### Table of minimum direct gap, lattice parameter c and volume per atom for crystals with the wurtzite structure

We calculated the minimum direct gap, lattice parameter c and volume per atom of 10 crystals with the wurtzite structure with RPBE+D3. The calculations were run in GPAW. The results are in the table.

| crystal | minimum direct gap (eV) | c (Å) | volume per atom (Å³) |
|---|---|---|---|
| InP | 0.703 | 6.87 | 26.11 |
| ZnS | 2.363 | 6.24 | 19.63 |
| ZnTe | 1.368 | 7.10 | 28.79 |
| GaAs | 0.356 | 6.67 | 23.64 |
| CdTe | 0.851 | 7.58 | 35.31 |
| AlSb | 1.061 | 7.18 | 29.64 |
| GaP | 1.400 | 6.42 | 21.07 |
| ZnO | 0.810 | 5.31 | 12.47 |
| ZnSe | 1.486 | 6.57 | 22.89 |
| AlAs | 1.815 | 6.62 | 23.24 |

Of all the crystals, CdTe has the largest volume per atom (35.31 Å³). ZnO has the smallest volume per atom (12.47 Å³). Sorting by lattice parameter c and sorting by volume per atom give the same list. Every crystal keeps its place.